Here 11 single layers are set out with their band gap and effective electron mass. None of these figures is measured: each was computed with revPBE in GPAW. All geometries were taken from earlier relaxations with PBEsol.

| crystal | band gap (eV) | electron mass (mₑ) |
|---|---|---|
| SbAs3Te3Se3 | 0.7 | 0.1 |
| HfSn2S6 | 1.1 | 0.4 |
| HfSe2 | 0.4 | 0.3 |
| Pb3ICl5 | 3.0 | 0.4 |
| Bi2SbAsTe3Se3 | 0.9 | 0.1 |
| BiSbAs2Te3Se3 | 0.7 | 0.1 |
| Bi3SbTe3Se3 | 0.9 | 0.1 |
| Ba3ICl5 | 5.1 | 0.6 |
| MnPbI2Cl2 | 2.0 | 2.3 |
| HfO2 | 5.0 | 1.4 |
| HfS2 | 1.2 | 0.4 |

Crystals with a larger effective electron mass tend, on the whole, to have a larger band gap as well. Compare HfSe2 with Bi2SbAsTe3Se3. The effective electron mass of HfSe2 is larger (0.3 mₑ against 0.1 mₑ), while its band gap is smaller (0.4 eV against 0.9 eV). Comparing MnPbI2Cl2 with Ba3ICl5 gives another exception. Although MnPbI2Cl2 has the larger effective electron mass, at 2.3 mₑ against 0.6 mₑ, its band gap of 2.0 eV is smaller than the 5.1 eV found for Ba3ICl5. Taking the 5 crystals that contain selenium on their own, we find a mean band gap of 0.7 eV. For the remainder the mean is 2.9 eV. The largest band gap in the table belongs to Ba3ICl5, at 5.1 eV, and the smallest to HfSe2, at 0.4 eV.